## Calculated density of states near the Fermi level, work function and maximum atomic spin moment of films that contain nickel

This page collects density of states near the Fermi level, work function and maximum atomic spin moment for 17 films that contain nickel. All values come from LDA calculations in SIESTA 5.4.2. The crystal structures used here are relaxed beforehand with PBE.

```
crystal,crystal structure,film,DOS within 0.2 eV of the Fermi level (states/eV per atom),work function (eV),max. spin moment of an atom (μB)
NiPt3(111),Cu3Au type,9.0 Å,1.82,5.779,0.766
Ni2Au(100),C2/m,19.6 Å,1.63,5.307,0.666
Ni3Pt(111),Cu3Au type,4.2 Å,2.01,5.302,0.721
FeNiPt2(110),P4/mmm,5.8 Å,1.45,5.291,3.193
Ni2Pd(101),I4/mmm,5.2 Å,2.07,4.789,0.837
MnAlNi(11-20),P6_3/mmc,8.3 Å,0.93,4.762,3.332
Fe2NiNO(110),I4mm,7.9 Å,1.04,4.710,3.453
Ni2AgAu(010),C2/m,8.3 Å,1.29,4.699,0.612
Fe3Ni2Pt(100),Cmmm,3.7 Å,1.05,4.660,3.038
FeNi(110),P4/nmm,5.3 Å,1.22,4.620,2.982
FeNiPt(11-20),P3m1,6.7 Å,1.06,4.606,3.102
MnFeNi2(110),P4/mmm,7.4 Å,0.97,4.410,4.090
MnNiAs(110),half-Heusler,4.0 Å,0.65,4.389,4.010
FeCoNi(100),I4mm,6.2 Å,1.12,4.383,2.951
CoNi2(11-20),–,"8 Å, Co at the surface",1.68,4.321,1.868
Fe2CoNi(100),Imm2,4.9 Å,1.00,4.220,2.986
CoNiB(010),Ima2,9.9 Å,1.02,4.206,1.239
```

For maximum atomic spin moment, the values run between 0.612 μB for Ni2AgAu(010) and 4.090 μB for MnFeNi2(110). As a rule, where the maximum atomic spin moment is larger, the density of states near the Fermi level is lower. The tendency does not hold for FeNiPt2(110) and CoNiB(010). With 3.193 μB against 1.239 μB, FeNiPt2(110) has the larger maximum atomic spin moment, yet its density of states near the Fermi level (1.45 states/eV per atom) is higher than that of CoNiB(010) (1.02 states/eV per atom). A mean maximum atomic spin moment of 3.811 μB holds for the 3 crystals that contain manganese, against 2.030 μB for the remaining ones.